We ran rev-vdW-DF2 calculations in VASP 6.6.1 for 6 crystals of space group P3_221. The table shows the resulting density, mean nearest-neighbour distance and band gap. The column for mean atomic mass comes from the formula alone.

| crystal | mean atomic mass (u) | density (g/cm³) | mean nearest-neighbour distance (Å) | band gap (eV) |
|---|---|---|---|---|
| O | 16 | 2.2 | 1.4472 | 3.5 |
| CuO | 40 | 7.0 | 1.9737 | 0.0 |
| S | 32 | 2.3 | 2.0816 | 1.8 |
| HgS | 116 | 8.0 | 2.4208 | 1.2 |
| HgSe | 140 | 8.8 | 2.5724 | 0.6 |
| HgTe | 164 | 8.7 | 2.7643 | 0.4 |

In this table, mean atomic mass and density tend to rise together. HgTe and HgSe go against this tendency. HgTe has the higher mean atomic mass (164 u against 140 u), but its density is lower (8.7 g/cm³ against 8.8 g/cm³). We compute density from two numbers: the mean atomic mass and the volume per atom. Divide the first by the second. For mass in u and volume in Å³, the factor 1.6605 converts the result to g/cm³. Among the entries, 3 contain mercury. Their density averages 8.5 g/cm³, while the other crystals average 3.8 g/cm³.